## Computed band gaps of crystals that contain gallium

For 11 crystals that contain gallium, I calculated the band gaps with PW91 in ABINIT 10.8.3, and the results are in the table below. Relaxation of the structures was done earlier, with PBE. The average atomic mass column needs no calculation beyond the formula itself.

```
crystal            mean atomic mass (u)  band gap (eV)
GaInAs2 (P-4m2)                    83.6            0.0
Ga3In2As5 (R3m)                    81.3            0.0
AlGaInP3 (P3m1)                    50.7            1.0
GaN (zinc blende)                  41.9            1.6
Sc2AlGaIn2N6 (Pm)                  41.7            1.6
Ga3AlN4 (Pm)                       36.5            2.2
Ga3AlN4 (P-43m)                    36.5            2.2
VGaC2 (R3m)                        36.2            0.5
GaAlN2 (P-4m2)                     31.2            2.7
GaAlN2 (P3m1)                      31.2            2.7
Al3GaO6 (R-3)                      24.7            4.5
```

On the whole, the mean atomic mass falls as the band gap rises in this table. Compare GaN with VGaC2. The band gap of GaN is larger (1.6 eV against 0.5 eV), and still its mean atomic mass of 41.9 u is higher than that of VGaC2, which is 36.2 u. On average, the band gap is 2.4 eV for the 7 crystals that contain aluminium and 0.5 eV for the others.